**Table of films with (110) faces that contain nitrogen with their surface energy and mean nearest-neighbour distance**

For 15 films with (110) faces that contain nitrogen, the table gives the surface energy and mean nearest-neighbour distance that PET-OMAD-S calculations in UPET yield.

\begin{tabular}{lrrrr}
\hline
crystal & crystal structure & film & surface energy (J/m²) & mean nearest-neighbour distance (Å) \\
\hline
HfTiN2(110) & P4/mmm & 4.4 Å & 1.4 & 2.096 \\
Ti2N(110) & rutile & 10.4 Å & 2.3 & 2.034 \\
ScAlN2(110) & P4/mmm & 6.5 Å & 1.2 & 2.062 \\
Hf3TiC2N2(110) & P4mm & 6.8 Å & 1.6 & 2.162 \\
AlN(110) & zinc blende & 13.9 Å & 2.3 & 1.864 \\
HfTi2N3(110) & I4/mmm & 6.5 Å & 1.4 & 2.074 \\
Si2N2O(110) & Cmc2\_1 & 4.7 Å & 1.9 & 1.637 \\
Sc4AlN5(110) & I4/m & 9.8 Å & 2.1 & 2.086 \\
WMoN2(110) & Pmm2 & 7.0 Å & 1.8 & 2.070 \\
BN(110) & zinc blende & 19.1 Å & 3.0 & 1.540 \\
Hf2CN(110) & P4/mmm & 6.8 Å & 1.7 & 2.226 \\
InN(110) & zinc blende & 14.1 Å & 1.5 & 2.131 \\
ScInN2(110) & P4/mmm & 4.6 Å & 1.0 & 2.181 \\
ZrTi2N2O(110) & I4mm & 6.6 Å & 1.1 & 2.089 \\
V3GeN(110) & Cmcm & 11.5 Å & 2.3 & 2.044 \\
\hline
\end{tabular}

In most cases, a crystal with a higher surface energy shows a smaller mean nearest-neighbour distance. The tendency does not hold for Hf2CN(110) and ScAlN2(110). Although Hf2CN(110) has a higher surface energy (1.7 J/m² against 1.2 J/m²), its mean nearest-neighbour distance is larger than that of ScAlN2(110) (2.226 Å against 2.062 Å). Of all entries, BN(110) has the highest surface energy, at 3.0 J/m², and ScInN2(110) the lowest surface energy, at 1.0 J/m².